**Computed volume per atom and density for crystals of space group Cmcm**

The table below collects the volume per atom and density for 10 crystals of space group Cmcm, computed with PBE in VASP 6.6.1. Keep in mind that the mean atomic mass is not an output of the calculations, because the formula fixes it.

| crystal | volume per atom (Å³) | mean atomic mass (u) | density (g/cm³) |
|---|---|---|---|
| TiC2 | 8.2 | 24 | 4.86 |
| LiSiC | 10.5 | 16 | 2.49 |
| ZrC | 13.7 | 52 | 6.27 |
| RhIr4 | 14.5 | 174 | 20.03 |
| Si2Ge | 17.4 | 43 | 4.10 |
| TbO | 17.7 | 87 | 8.21 |
| RbGeN | 19.6 | 57 | 4.85 |
| Nb2WSe5 | 25.9 | 96 | 6.12 |
| PbTe | 35.8 | 167 | 7.76 |
| CsAg | 46.8 | 120 | 4.27 |

Nothing in the table has a volume per atom above that of CsAg, 46.8 Å³, or below that of TiC2, 8.2 Å³. There's a trend here: go to a larger volume per atom and the mean atomic mass tends to be higher too. One exception is RbGeN against RhIr4: RbGeN has the larger volume per atom (19.6 Å³ against 14.5 Å³), yet its mean atomic mass is lower, 57 u against 174 u. The 3 crystals that contain carbon have a mean volume per atom of 10.8 Å³, and the rest a mean of 25.4 Å³.